Change in volume per atom and distance to the site's neighbours of point defects in crystals that contain carbon

For 8 point defects in crystals that contain carbon we calculated the change in volume per atom and distance to the site's neighbours with SevenNet-l3i5, using SevenNet. The results are collected in the table below.

| crystal | crystal structure | defect | change in volume (%) | mean distance to neighbours (Å) |
|---|---|---|---|---|
| SiC | P6_3mc | 12.5% In | 6.0 | 2.2092 |
| Zr2SnC | P6_3/mmc | 25% Ga | -1.6 | 3.1649 |
| ZnGeCS | I2_12_12_1 | Se-doped, cell of 32 atoms | 1.2 | 2.4782 |
| GaMo2C | P6_3/mmc | Cd-doped, cell of 32 atoms | 1.1 | 2.9735 |
| Ta3CN2 | Cm | P-doped, cell of 36 atoms | 2.5 | 2.4078 |
| Hf4TiC5 | R-3m | 20% B | 2.2 | 2.3308 |
| CO2 | P4_12_12 | 25% Sb | 29.3 | 2.0619 |
| Hf2InC | P6_3/mmc | P-doped, cell of 32 atoms | 2.2 | 2.4545 |

In general, the distance to the site's neighbours tends to be smaller where the change in volume per atom is larger. The comparison of P-doped Ta3CN2 with Hf4TiC5 with 20% B runs counter to this trend. Although P-doped Ta3CN2 has the larger change in volume per atom of the two (2.5 % against 2.2 %), its distance to the site's neighbours is larger (2.4078 Å against 2.3308 Å). The largest distance to the site's neighbours in the table is that of Zr2SnC with 25% Ga (3.1649 Å), and the smallest is that of CO2 with 25% Sb (2.0619 Å).